Maximum zone-centre phonon frequency without LO shift, volume per atom and elastic constant C13 of 11 crystals of three elements, from GFN1-xTB calculations in tblite 0.8.0.

| crystal | max. phonon at Γ, no LO shift (cm⁻¹) | volume per atom (Å³) | C13 (GPa) |
|---|---|---|---|
| Al4GaAs5 (R3m) | 366.4 | 22.14 | 39 |
| TiSi4C5 (R3m) | 796.3 | 11.27 | 96 |
| Cu5AuCl6 (R3) | 254.5 | 21.88 | 48 |
| B3P2N (P3m1) | 969.5 | 10.00 | 88 |
| Ga3AsP2 (P3m1) | 327.8 | 22.96 | 35 |
| In5As2P3 (I-4m2) | 349.3 | 27.12 | 52 |
| B3PN2 (I-4m2) | 988.9 | 7.80 | 151 |
| In3As2P (P6_3mc) | 339.7 | 27.52 | 40 |
| Ti4VC5 (R-3m) | 617.7 | 9.43 | 175 |
| In6AsP5 (P-4m2) | 354.2 | 26.84 | 55 |
| Cu3IBr2 (P-3m1) | 158.6 | 21.50 | 53 |

Where elastic constant C13 is higher, maximum zone-centre phonon frequency without LO shift is mostly higher as well. Cu3IBr2 and Al4GaAs5 go against this. Cu3IBr2 has the higher elastic constant C13 (53 GPa against 39 GPa) but a lower maximum zone-centre phonon frequency without LO shift (158.6 cm⁻¹ against 366.4 cm⁻¹). Ti4VC5 and B3P2N are a further exception: Ti4VC5 has the higher elastic constant C13 (175 GPa against 88 GPa), yet its maximum zone-centre phonon frequency without LO shift is lower (617.7 cm⁻¹ against 969.5 cm⁻¹). Of all entries, B3PN2 has the highest maximum zone-centre phonon frequency without LO shift and Cu3IBr2 the lowest maximum zone-centre phonon frequency without LO shift, with 988.9 cm⁻¹ and 158.6 cm⁻¹. Averaged over the 5 crystals that contain arsenic, maximum zone-centre phonon frequency without LO shift is 347.5 cm⁻¹. The remaining crystals average 630.9 cm⁻¹.